### Table of band gap on the k-point mesh and net spin moment per atom for crystals that contain oxygen

Here are band gap on the k-point mesh and net spin moment per atom for 10 crystals that contain oxygen. The calculations used r2SCAN and were carried out in VASP 6.6.1. The structures used here come from an earlier relaxation with PBE+U. A gap below 0.1 eV counts as zero. Unlike the other columns, the mean atomic mass needs no calculation. It is fixed by the formula. Not every crystal listed here is known to be synthesizable. Some are hypothetical.

```
crystal      structure  gap on the k-point mesh (eV)  mean atomic mass (u)  net moment per atom (μB)
Rb4Co2NiO6         P-1                          0.56                 47.26                      0.00
KV2CoO7           P2/c                          1.53                 28.36                      0.00
Sr6Y2Cr4O15         C2                          0.89                 42.65                      0.00
KV2BiO6           P4mm                          1.07                 44.60                      0.00
Sr3CrRuO7         Amm2                          0.00                 43.99                      0.01
Na2Ti2VO7       P2_1/m                          0.82                 25.39                      0.08
Sr2NbNiO6        Fm-3m                          0.00                 42.28                      0.10
Cs3Cr5O9          P31m                          0.70                 47.22                      0.88
Mn4Ag3O8          Pmmn                          0.00                 44.76                      1.00
Mn6NiSnO12          Cm                          0.00                 34.95                      1.10
```

Where the band gap on the k-point mesh is larger, the net spin moment per atom is usually smaller. Cs3Cr5O9 and Sr3CrRuO7 are one exception to this. The band gap on the k-point mesh of Cs3Cr5O9 is larger (0.70 eV against 0.00 eV). Its net spin moment per atom is larger (0.88 μB against 0.01 μB). The tendency also fails for Na2Ti2VO7 and Rb4Co2NiO6. Na2Ti2VO7 has the larger band gap on the k-point mesh of the two, with 0.82 eV compared to 0.56 eV. Its net spin moment per atom of 0.08 μB is nevertheless larger than the 0.00 μB of Rb4Co2NiO6. For the 3 crystals that contain vanadium, the band gap on the k-point mesh averages 1.14 eV. For all others it averages 0.31 eV.